This table holds calculated distance to the site's neighbours and change in volume per atom for 10 point defects in crystals that contain titanium. The method is PBEsol, and the program is the unnamed code.

```json
[
  {"crystal": "Ti2O", "crystal structure": "CdI2 type", "defect": "11.1% N", "mean distance to neighbours (Å)": 2.071, "change in volume (%)": 0.220},
  {"crystal": "Ti3Ga", "crystal structure": "P6_3/mmc", "defect": "W-doped, cell of 24 atoms", "mean distance to neighbours (Å)": 2.804, "change in volume (%)": -0.364},
  {"crystal": "TiSiC2", "crystal structure": "R3m", "defect": "Sb-doped, cell of 28 atoms", "mean distance to neighbours (Å)": 2.123, "change in volume (%)": 3.035},
  {"crystal": "TiC", "crystal structure": "rock salt", "defect": "Ge-doped, cell of 54 atoms", "mean distance to neighbours (Å)": 2.341, "change in volume (%)": 2.288},
  {"crystal": "Ti4AlRu5", "crystal structure": "P4/mmm", "defect": "25% Hf", "mean distance to neighbours (Å)": 2.885, "change in volume (%)": 3.532},
  {"crystal": "TiCr2", "crystal structure": "cubic Laves", "defect": "Ta-doped, cell of 24 atoms", "mean distance to neighbours (Å)": 2.853, "change in volume (%)": 0.457},
  {"crystal": "TiAu", "crystal structure": "P4/nmm", "defect": "6.25% Ag", "mean distance to neighbours (Å)": 2.964, "change in volume (%)": -0.038},
  {"crystal": "ZrTiO4", "crystal structure": "Pmma", "defect": "V-doped, cell of 48 atoms", "mean distance to neighbours (Å)": 1.935, "change in volume (%)": -0.344},
  {"crystal": "TiCrC2", "crystal structure": "R-3m", "defect": "Ta-doped, cell of 28 atoms", "mean distance to neighbours (Å)": 2.150, "change in volume (%)": 1.335},
  {"crystal": "Ti2Si3Ge", "crystal structure": "P2", "defect": "25% Nb", "mean distance to neighbours (Å)": 2.707, "change in volume (%)": 0.987}
]
```

The change in volume per atom ranges from -0.364 % for W-doped Ti3Ga up to 3.532 % for Ti4AlRu5 with 25% Hf. Knowing the distance to the site's neighbours of a crystal in this table tells us little about its change in volume per atom. Same distance to the site's neighbours within a small margin, 2.885 Å for Ti4AlRu5 with 25% Hf and 2.853 Å for Ta-doped TiCr2, but a clear gap in change in volume per atom: 3.532 % and 0.457 %. Mean change in volume per atom: 2.219 % for the 3 crystals that contain carbon, 0.636 % for all others.